Crystals that contain cobalt: computed net spin moments per atom

The following net spin moments per atom of 8 crystals that contain cobalt were calculated with SIESTA at the LDA level. All crystal structures are those relaxed with PBE before the present runs. The mean atomic mass is not a calculated result but follows from the formula.

```
crystal,structure,mean atomic mass (u),net moment per atom (μB)
FeCo,Cmmm,57.39,2.16
FeCo2Si,Heusler,50.45,1.29
FeCo3Ni3Pt,P4mm,75.48,1.24
Co5AgPd,P2_1/m,72.71,1.23
MnCoNi6,P4/mmm,58.25,1.09
In4Co6AgPd,Pmm2,85.60,0.58
CoNi3B2,Fmm2,42.77,0.09
VCo2MoSi2,Fmm2,53.49,0.00
```

The net spin moments per atom span 0.00 μB (VCo2MoSi2) to 2.16 μB (FeCo). No clear link between mean atomic mass and net spin moment per atom appears among these crystals. With mean atomic masses of 57.39 u and 58.25 u, FeCo and MnCoNi6 are almost alike in mean atomic mass, yet their net spin moments per atom differ clearly: 2.16 μB against 1.09 μB. Averaged over the 3 crystals that contain iron, the net spin moment per atom is 1.56 μB, compared with 0.60 μB for the rest.